**The volume per atom and band gap of crystals that contain sodium**

For 17 crystals that contain sodium we list here the volume per atom and band gap, which were obtained from calculations with revTPSS, carried out in VASP 6.6.1. Of the quantities in the table, only the mean atomic mass is not a calculated result, being given by the formula of each crystal.

```
crystal      structure  mean atomic mass (u)  volume per atom (Å³)  band gap (eV)
NaHF2             R-3m                    15                  12.1            7.3
NaLiSO            P3m1                    19                  16.7            0.4
NaLiS2        P6_3/mmc                    24                  19.6            1.1
Na3PS4         P-42_1c                    29                  21.5            2.5
NaCl         rock salt                    29                  22.6            5.4
Cs2NaAlH6        Fm-3m                    32                  15.5            2.9
NaTiS2            R-3m                    34                  17.9            0.0
Na3AsS4          I-43m                    34                  21.9            1.7
NaMgAs          P4/nmm                    41                  23.1            1.2
Na2NbBiO6        Fm-3m                    44                  13.6            0.8
KNaNbBiO6        F-43m                    46                  13.8            0.6
NaLi2AgSe2       P-4m2                    50                  20.7            1.4
NaMgSb          P4/nmm                    56                  27.4            1.1
NaI          rock salt                    75                  34.1            4.0
NaMgBi          P4/nmm                    85                  29.0            0.3
NaSn3       Cu3Au type                    95                  25.7            0.0
NaSnBi2         P4/mmm                   140                  28.4            0.0
```

The volume per atom and the mean atomic mass tend to go together: where the volume per atom is larger, the mean atomic mass is mostly higher as well. Compare NaCl and KNaNbBiO6. Although the volume per atom of NaCl is larger (22.6 Å³ against 13.8 Å³), its mean atomic mass (29 u) is lower than the 46 u of KNaNbBiO6. The tendency is broken as well by Na3PS4 and Na2NbBiO6. Of the two, Na3PS4 has the larger volume per atom (21.5 Å³ against 13.6 Å³), whereas its mean atomic mass is lower: 29 u for Na3PS4 and 44 u for Na2NbBiO6. The volumes per atom range from 12.1 Å³ for NaHF2 up to 34.1 Å³ for NaI. Among the 3 crystals that contain oxygen, the volume per atom is 14.7 Å³ on average, while the remaining crystals give a mean of 22.8 Å³. The volume per atom increases throughout the series NaMgAs 23.1 Å³, NaMgSb 27.4 Å³, NaMgBi 29.0 Å³, in which one element descends its group of the periodic table.